This page collects calculated volume per atom, density and formation energy for 10 crystals that contain nitrogen. The calculations used PBE in VASP. Mean atomic masses were not calculated. They were taken from the formulas.

| crystal | structure | volume per atom (Å³) | density (g/cm³) | formation energy (eV/atom) | mean atomic mass (u) |
|---|---|---|---|---|---|
| Cd2Cu2N | P4/mmm | 16.279 | 7.465 | 0.3761 | 73.2 |
| In5AsP3N | Cm | 24.581 | 5.107 | −0.0986 | 75.6 |
| AlGaIn4N6 | P3m1 | 14.421 | 6.141 | −0.1633 | 53.3 |
| Al3B5P4N4 | Cm | 12.056 | 2.711 | −0.3354 | 19.7 |
| AlGaIn2N4 | Ama2 | 13.479 | 5.888 | −0.3627 | 47.8 |
| ScIn2N3 | Cc | 15.571 | 5.627 | −0.4832 | 52.8 |
| Ti2Mo2CN3 | P3m1 | 10.120 | 7.008 | −0.7380 | 42.7 |
| TiTa4NbC2N4 | P3m1 | 11.013 | 11.870 | −0.8891 | 78.7 |
| YScGaN3 | C2/m | 12.258 | 5.545 | −1.1260 | 40.9 |
| Sc7GaN8 | R-3m | 11.310 | 4.556 | −1.6660 | 31.0 |

Where the volume per atom is larger, the formation energy is usually higher too. ScIn2N3 and Al3B5P4N4 go against this tendency. ScIn2N3 has the larger volume per atom (15.571 Å³ against 12.056 Å³), but its formation energy is lower (−0.4832 eV/atom against −0.3354 eV/atom).

Another exception is YScGaN3 compared with Ti2Mo2CN3. The larger volume per atom belongs to YScGaN3, with 12.258 Å³ versus 10.120 Å³ for Ti2Mo2CN3. The formation energy of YScGaN3 is still lower, at −1.1260 eV/atom versus −0.7380 eV/atom for Ti2Mo2CN3. The largest volume per atom in the table belongs to In5AsP3N, at 24.581 Å³. The smallest belongs to Ti2Mo2CN3, at 10.120 Å³. Among the entries, 4 contain indium. Their volume per atom averages 17.013 Å³, while the other crystals average 12.173 Å³.